## Computed minimum optical phonon frequency, lattice parameter a and maximum zone-centre phonon frequency without LO shift across a set of crystals with the half-Heusler structure

The table below lists the minimum optical phonon frequency, lattice parameter a and maximum zone-centre phonon frequency without LO shift of 12 crystals with the half-Heusler structure, all calculated with LDA in the unnamed code.

| crystal | min. optical phonon at Γ (cm⁻¹) | a (Å) | max. phonon at Γ, no LO shift (cm⁻¹) |
|---|---|---|---|
| ThPdSn | 135.01 | 6.6643 | 142.8 |
| CePdSn | 122.45 | 6.5713 | 148.2 |
| CuGeAs | 110.81 | 5.8631 | 157.4 |
| PdGeAs | 136.03 | 5.9785 | 171.9 |
| YPdSn | 131.90 | 6.4910 | 173.3 |
| GaNiAs | 176.74 | 5.6100 | 205.0 |
| ScPdSn | 159.65 | 6.2608 | 215.0 |
| NiSiAs | 190.46 | 5.5804 | 234.9 |
| NiIrSi | 199.91 | 5.4506 | 270.5 |
| NiPtSi | 193.44 | 5.5055 | 283.0 |
| NiRuSi | 226.96 | 5.4128 | 296.1 |
| NiPdSi | 216.57 | 5.4794 | 299.9 |

In most cases, a higher maximum zone-centre phonon frequency without LO shift goes together with a smaller lattice parameter a. This does not hold for YPdSn compared with CuGeAs. With a higher maximum zone-centre phonon frequency without LO shift, 173.3 cm⁻¹ versus 157.4 cm⁻¹, YPdSn nonetheless has a larger lattice parameter a, 6.4910 Å versus 5.8631 Å. Of all entries, NiRuSi has the smallest lattice parameter a at 5.4128 Å, whereas ThPdSn reaches 6.6643 Å, the largest lattice parameter a listed. On average, crystals that contain tin (4 of them) show a lattice parameter a of 6.4969 Å, and the others one of 5.6100 Å.